Calculations with optB88-vdW in VASP supply the density and lattice parameter a of 8 crystals of space group Pa-3, which the following table sets side by side. The mean atomic mass does not come from the calculations. It follows directly from the chemical formula.

```json
[
  {"crystal": "PtSb2", "density (g/cm³)": 10.3, "a (Å)": 6.57, "mean atomic mass (u)": 146},
  {"crystal": "RuSe2", "density (g/cm³)": 7.9, "a (Å)": 6.02, "mean atomic mass (u)": 86},
  {"crystal": "RuTe2", "density (g/cm³)": 8.7, "a (Å)": 6.49, "mean atomic mass (u)": 119},
  {"crystal": "PdS2", "density (g/cm³)": 5.3, "a (Å)": 5.96, "mean atomic mass (u)": 57},
  {"crystal": "PdTe2", "density (g/cm³)": 8.0, "a (Å)": 6.70, "mean atomic mass (u)": 121},
  {"crystal": "Se2C", "density (g/cm³)": 3.2, "a (Å)": 7.09, "mean atomic mass (u)": 57},
  {"crystal": "PdSb2", "density (g/cm³)": 8.2, "a (Å)": 6.58, "mean atomic mass (u)": 117},
  {"crystal": "PdSe2", "density (g/cm³)": 7.1, "a (Å)": 6.28, "mean atomic mass (u)": 88}
]
```

The density ranges from 3.2 g/cm³ for Se2C up to 10.3 g/cm³ for PtSb2. Crystals with a higher mean atomic mass mostly have a higher density as well. With a mean atomic mass of 121 u, PdTe2 outranks RuTe2 at 119 u. Its density, however, comes out lower: 8.0 g/cm³ for PdTe2 against 8.7 g/cm³ for RuTe2. The heavier atoms of PdTe2 would by themselves raise its density, but they take up more room: 25.113 Å³ per atom against 22.767 Å³ in RuTe2. Since density is mean atomic mass over volume per atom, the larger volume makes PdTe2 the less dense of the two.